**A comparison of band gap and effective electron mass across crystals that contain antimony**

For 7 crystals that contain antimony, we collect here the band gap and effective electron mass as obtained from PBEsol calculations carried out in CP2K 2026.2. The structures used here had previously been relaxed with r2SCAN. The mean atomic mass listed in the table follows from the formula alone and was not computed.

| crystal | structure | mean atomic mass (u) | band gap (eV) | electron mass (mₑ) |
|---|---|---|---|---|
| Ca2ScSbO6 | P4/mmm | 34 | 1.39 | 0.35 |
| Li7SbO6 | R3 | 19 | 3.73 | 0.66 |
| BaSrCa2Sb2O | I4mm | 81 | 0.53 | 0.12 |
| Rb2AgSbCl6 | Fm-3m | 61 | 1.12 | 0.34 |
| InSbO4 | P3_121 | 50 | 1.76 | 0.33 |
| Li2SbAsO6 | R3 | 31 | 3.21 | 0.46 |
| LiWSbO6 | Imma | 45 | 2.77 | 0.96 |

Of all entries, Li7SbO6 shows the largest band gap and BaSrCa2Sb2O the smallest. In most cases, a crystal with a larger band gap than another has a lower mean atomic mass. Not every pair follows this pattern. Although InSbO4 has a larger band gap than Ca2ScSbO6, 1.76 eV versus 1.39 eV, its mean atomic mass of 50 u is higher than that of Ca2ScSbO6, which is 34 u.